Calculated distance to the site's neighbours and density of states near the Fermi level of point defects in crystals that contain tungsten

The table that follows reports the distance to the site's neighbours and density of states near the Fermi level of 15 point defects in crystals that contain tungsten, each calculated with PBE in VASP.

<table>
<tr><th>crystal</th><th>crystal structure</th><th>defect</th><th>mean distance to neighbours (Å)</th><th>DOS within 0.4 eV of the Fermi level (states/eV per atom)</th></tr>
<tr><td>VWC2</td><td>Pmm2</td><td>6.25% B</td><td>2.209</td><td>0.67</td></tr>
<tr><td>TaW2</td><td>Fmmm</td><td>12.5% Nb, −1.2% biaxial strain in the (001) plane</td><td>2.967</td><td>0.61</td></tr>
<tr><td>TiTaW2Si4</td><td>Pmm2</td><td>25% Zn</td><td>2.834</td><td>0.60</td></tr>
<tr><td>W</td><td>bcc</td><td>3.12% Co</td><td>2.742</td><td>0.59</td></tr>
<tr><td>VWN2</td><td>P-6m2</td><td>5.56% O</td><td>2.177</td><td>0.52</td></tr>
<tr><td>W4MoN5</td><td>Amm2</td><td>20% S</td><td>2.622</td><td>0.50</td></tr>
<tr><td>ZrWS2</td><td>Pmm2</td><td>12.5% Se</td><td>2.681</td><td>0.49</td></tr>
<tr><td>RuWO4</td><td>Cmmm</td><td>N-doped, −2% biaxial strain in the (010) plane, cell of 24 atoms</td><td>1.909</td><td>0.44</td></tr>
<tr><td>Ir3WO8</td><td>Cmmm</td><td>As-doped, cell of 24 atoms</td><td>2.219</td><td>0.41</td></tr>
<tr><td>WSiC2</td><td>P6_3mc</td><td>B-doped, cell of 32 atoms</td><td>2.103</td><td>0.38</td></tr>
<tr><td>WGe2</td><td>I4/mmm</td><td>Ga-doped, cell of 27 atoms</td><td>2.749</td><td>0.29</td></tr>
<tr><td>WSi3C4</td><td>P3m1</td><td>5.56% Al</td><td>2.002</td><td>0.25</td></tr>
<tr><td>TaW2Si6</td><td>C2/m</td><td>Hf-doped, cell of 27 atoms</td><td>2.706</td><td>0.25</td></tr>
<tr><td>ReWO6</td><td>P4/mmm</td><td>Cl-doped, cell of 32 atoms</td><td>2.382</td><td>0.22</td></tr>
<tr><td>W2MoSi6</td><td>Immm</td><td>8.33% Ge</td><td>2.663</td><td>0.15</td></tr>
</table>

The data give no clear sign that the distance to the site's neighbours depends on the density of states near the Fermi level in this set. Of the entries, 3 crystals contain tantalum, and their mean distance to the site's neighbours is 2.836 Å, whereas the remaining crystals average 2.372 Å. Of all the entries, TaW2 with 12.5% Nb reaches the largest distance to the site's neighbours, 2.967 Å, whereas N-doped RuWO4 shows the smallest, 1.909 Å.